Below are 9 crystals of space group Cmcm that contain selenium with their mean nearest-neighbour distance, band gap and formation energy, all computed with PBE+D3(BJ) using VASP 6.6.1.

```
crystal     mean nearest-neighbour distance (Å)  band gap (eV)  formation energy (eV/atom)
LiNbSe2O7                                1.8148           2.47                     -1.6082
NbCuSe2O7                                1.8192           0.27                     -1.2674
NaNbSe2O7                                1.8307           2.55                     -1.6264
NbAgSe2O7                                1.8364           1.54                     -1.3159
NbAuSe2O7                                1.8371           0.59                     -1.1822
CuSe                                     2.3522           0.00                     -0.0706
Ta2NiSe5                                 2.4665           0.00                     -0.7090
W3MoSe8                                  2.5334           0.83                     -0.5864
LiHf2CuSe5                               2.5641           0.33                     -1.1346
```

On the whole, the formation energy is lower for crystals whose band gap is larger. Not every pair fits. Although the band gap of W3MoSe8 is larger than that of NbCuSe2O7 (0.83 eV, 0.27 eV), its formation energy, -0.5864 eV/atom, is higher than the -1.2674 eV/atom of NbCuSe2O7. If the table is split, the 5 crystals that contain niobium come to a mean formation energy of -1.4000 eV/atom, the rest to -0.6251 eV/atom. Calculations of this kind do not show whether all of these crystals can be made. Some exist only on paper.